## Calculated minimum optical phonon frequency, maximum zone-centre phonon frequency without LO shift and Young's modulus of crystals of space group Pmm2

For 7 crystals of space group Pmm2, the minimum optical phonon frequency, maximum zone-centre phonon frequency without LO shift and Young's modulus given here were calculated with MACE-MPA-0, using MACE.

| crystal | min. optical phonon at Γ (cm⁻¹) | max. phonon at Γ, no LO shift (cm⁻¹) | Young's modulus (GPa) |
|---|---|---|---|
| TaPtIrW | 56 | 151.7 | 305.62 |
| Ge4SnPb3 | 28 | 168.8 | 33.66 |
| AgPd2Sn | 51 | 169.3 | 61.99 |
| SiGe2Pb | 56 | 293.9 | 51.68 |
| Ni3Si2Ge | 69 | 340.7 | 168.50 |
| KNb2BiO6 | 47 | 477.0 | 139.41 |
| WSi3O8 | 100 | 915.1 | 363.31 |

Among the crystals listed, WSi3O8 has the highest Young's modulus, at 363.31 GPa, and Ge4SnPb3 the lowest, at 33.66 GPa. A tendency can be seen for the Young's modulus to be higher in those crystals whose minimum optical phonon frequency is higher. An exception is SiGe2Pb compared with KNb2BiO6: its minimum optical phonon frequency is higher, 56 cm⁻¹ against 47 cm⁻¹, yet its Young's modulus, 51.68 GPa, is lower than the 139.41 GPa of KNb2BiO6. Separating the 3 crystals that contain germanium from the others gives mean Young's modulus values of 84.61 GPa and 217.58 GPa respectively.